## Point defects in crystals that contain oxygen: maximum atomic spin moment and gap between filled and empty levels

We calculated the maximum atomic spin moment and gap between filled and empty levels of 18 point defects in crystals that contain oxygen with LDA, using CP2K 2026.2. The table collects the results. The crystal structures were relaxed beforehand with HSE06, a different method from the one used here.

\begin{tabular}{lrrrr}
\hline
crystal & crystal structure & defect & max. spin moment of an atom (μB) & gap between filled and empty levels (eV) \\
\hline
PbTiO3 & P4mm & Ge-doped, cell of 30 atoms & 1.07 & 0.034 \\
AlAgO2 & Pna2\_1 & P-doped, cell of 32 atoms & 0.43 & 0.093 \\
Ca2VO3 & C2/m & Ti-doped, cell of 48 atoms & 2.71 & 0.135 \\
GeO2 & P3\_121 & Bi-doped, cell of 27 atoms & 0.24 & 0.161 \\
Bi2SeO2 & I4/mmm & Fe-doped, cell of 25 atoms & 3.92 & 0.172 \\
ZnGeO3 & Pnma & P-doped, cell of 40 atoms & 0.61 & 0.213 \\
CaGe2O5 & Pbam & P-doped, cell of 32 atoms & 0.79 & 0.227 \\
ZrO2 & Pca2\_1 & Sb-doped, cell of 48 atoms & 0.45 & 0.263 \\
YVO4 & I4\_1/a & P-doped, cell of 24 atoms & 0.66 & 0.276 \\
Al2O3 & C2/m & P-doped, cell of 60 atoms & 0.68 & 0.290 \\
Mg2V2O7 & C2/m & O vacancy (2-fold site), cell of 32 atoms & 0.83 & 0.295 \\
CdSnO3 & R3c & F interstitial, cell of 41 atoms & 0.55 & 0.319 \\
TiBi2O5 & Cmc2\_1 & P-doped, cell of 32 atoms & 0.84 & 0.322 \\
CaMoO4 & I4\_1/a & P-doped, cell of 24 atoms & 0.68 & 0.374 \\
ScVO4 & I4\_1/a & In-doped, cell of 24 atoms & 0.64 & 0.409 \\
Na3InP2O8 & C2/m & N-doped, cell of 42 atoms & 0.81 & 0.527 \\
Sc2Ge2O7 & C2/m & P-doped, cell of 33 atoms & 0.82 & 0.590 \\
SnO2 & Pbcn & 25\% Mn & 2.85 & 1.141 \\
\hline
\end{tabular}

In this table the gap between filled and empty levels and the maximum atomic spin moment show no clear relation. The gap between filled and empty levels ranges from 0.034 eV for Ge-doped PbTiO3 up to 1.141 eV for SnO2 with 25% Mn.